For 12 crystals of space group C2/m that contain nitrogen we calculated the longitudinal speed of sound, maximum zone-centre phonon frequency without LO shift and Poisson's ratio with PET-MAD-S 1.6, using UPET 0.3.1, and the results are collected in the following table.

| crystal | longitudinal speed of sound (km/s) | max. phonon at Γ, no LO shift (cm⁻¹) | Poisson's ratio |
|---|---|---|---|
| Sc3Al2N5 | 10.15 | 664 | 0.18 |
| Hf2Ti3NbN6 | 6.87 | 600 | 0.26 |
| AlIn2Sb2N | 3.10 | 1083 | 0.38 |
| Sc4AlN5 | 9.94 | 668 | 0.18 |
| Y6AlInN8 | 6.87 | 626 | 0.25 |
| YSc4InN6 | 8.15 | 617 | 0.21 |
| ZrTi4N5 | 8.67 | 574 | 0.25 |
| YScN2 | 8.09 | 614 | 0.17 |
| HfNb2N3 | 6.32 | 551 | 0.30 |
| Sc4InN5 | 8.47 | 599 | 0.20 |
| Sc4GaN5 | 9.01 | 632 | 0.22 |
| WMo3N4 | 6.95 | 629 | 0.27 |

The highest maximum zone-centre phonon frequency without LO shift belongs to AlIn2Sb2N (1083 cm⁻¹). The lowest maximum zone-centre phonon frequency without LO shift belongs to HfNb2N3 (551 cm⁻¹). Knowing the maximum zone-centre phonon frequency without LO shift of a crystal here tells us little about its longitudinal speed of sound.